**Young's modulus, minimum optical phonon frequency and elastic constant C44 of crystals of four elements**

The table below lists the Young's modulus, minimum optical phonon frequency and elastic constant C44 of 14 crystals of four elements, calculated with PET-MAD-S 1.6+D3(BJ) in UPET 0.3.1.

```
crystal             Young's modulus (GPa)  min. optical phonon at Γ (cm⁻¹)  C44 (GPa)
TiSn4Se2S8 (P3m1)                      56                             15.4         10
TiSn3Se4S4 (P3m1)                      53                             17.4         10
ZrSn3Se4S4 (P3m1)                      57                             17.4         11
HfGeSeS3 (P3m1)                        51                             23.0          8
TiSn2Se2S4 (P3m1)                      59                             23.6         11
GeSnSe3S (P3m1)                        46                             25.8          9
ZnHgTeSe (R3m)                         46                             28.4         16
GaBAsN (P-6m2)                        103                             28.4          4
LiIn3P2Te2 (P-4m2)                     50                             40.6         20
CsRbSnF6 (P3m1)                        39                             61.3         17
BaCd2SeC (P3m1)                        83                             72.5         37
LuAgPF (R3m)                          105                             88.0         45
AlBPN (P3m1)                          290                            196.7         86
LiTiAlPd (F-43m)                      165                            208.0         97
```

In the table, LiTiAlPd has the highest elastic constant C44 and GaBAsN the lowest, with values of 97 GPa and 4 GPa respectively. We can see a general tendency here: where the minimum optical phonon frequency is higher, the elastic constant C44 is mostly higher as well. Looking closely, GaBAsN and ZrSn3Se4S4 do not fit the pattern. The minimum optical phonon frequency is 28.4 cm⁻¹ for GaBAsN and 17.4 cm⁻¹ for ZrSn3Se4S4, while the elastic constant C44 is 4 GPa for GaBAsN and 11 GPa for ZrSn3Se4S4, so the elastic constant C44 of GaBAsN is lower. For the 8 crystals that contain selenium, the mean elastic constant C44 is 14 GPa, and for all the others it is 45 GPa.